This table covers 9 films with (110) faces. It gives their density of states near the Fermi level, mean nearest-neighbour distance and surface energy, calculated with rev-vdW-DF2. The program was CP2K 2026.2.

| crystal | crystal structure | film | DOS within 0.2 eV of the Fermi level (states/eV per atom) | mean nearest-neighbour distance (Å) | surface energy (J/m²) |
|---|---|---|---|---|---|
| InP(110) | rock salt | 3.9 Å | 0.32 | 2.574 | 0.653 |
| CaHg(110) | CsCl type | 10.5 Å | 0.72 | 3.230 | 0.718 |
| HfPdBi(110) | I4mm | 7.2 Å | 0.88 | 2.805 | 1.207 |
| TiNbGa2(110) | Pmmm | 9.1 Å | 0.85 | 2.739 | 1.731 |
| HfTiN2(110) | P4/mmm | 8.8 Å | 0.52 | 2.110 | 1.768 |
| Ti2AlCu(110) | Pmmm | 4.6 Å | 1.35 | 2.575 | 1.883 |
| Hf2CN(110) | P4/mmm | 9.1 Å | 0.18 | 2.206 | 1.948 |
| WSiGe(110) | I4mm | 13.8 Å | 0.57 | 2.577 | 2.190 |
| W(110) | bcc | 13.4 Å | 0.62 | 2.700 | 3.627 |

There is a positive tendency. Where the density of states near the Fermi level is higher, the mean nearest-neighbour distance is mostly larger too. An exception: Ti2AlCu(110) has a higher density of states near the Fermi level than CaHg(110) (1.35 states/eV per atom against 0.72 states/eV per atom). Its mean nearest-neighbour distance is smaller all the same (2.575 Å against 3.230 Å).